Computed values for crystals of four elements: density, mean nearest-neighbour distance and band gap

The table lists the density, mean nearest-neighbour distance and band gap of 9 crystals of four elements. The values were calculated with PBE in GPAW 26.7.0.

```
crystal             density (g/cm³)  mean nearest-neighbour distance (Å)  band gap (eV)
CsK3Cd4Sb4 (P2/m)               4.4                                 3.15          0.000
CoNiCuPd (Pmm2)                 9.6                                 2.52          0.000
AuSn2PO6 (Pmm2)                 6.7                                 1.92          0.319
BaMgCd4Sb4 (P2/m)               6.0                                 2.97          0.000
Al3CuTe2S3 (P-62m)              3.2                                 2.34          0.000
Sr6SiGeO2 (Pmma)                4.2                                 2.69          0.242
Al2GaInN4 (P-42m)               5.0                                 1.96          1.745
CdSnSeS (R3m)                   5.9                                 2.84          0.151
NaLiNb2O6 (R3)                  4.4                                 1.95          3.344
```

The mean nearest-neighbour distance and the band gap tend to move in opposite directions. A larger mean nearest-neighbour distance usually goes with a smaller band gap. Compare CdSnSeS and Al3CuTe2S3. The mean nearest-neighbour distance is 2.84 Å for CdSnSeS and 2.34 Å for Al3CuTe2S3. The band gap is 0.151 eV for CdSnSeS and 0.000 eV for Al3CuTe2S3. So CdSnSeS has the larger mean nearest-neighbour distance but the larger band gap. The 3 crystals that contain oxygen have a mean band gap of 1.302 eV. The others have a mean of 0.316 eV. Some of these crystals exist only on paper. Calculations of this kind do not show which of them can be made.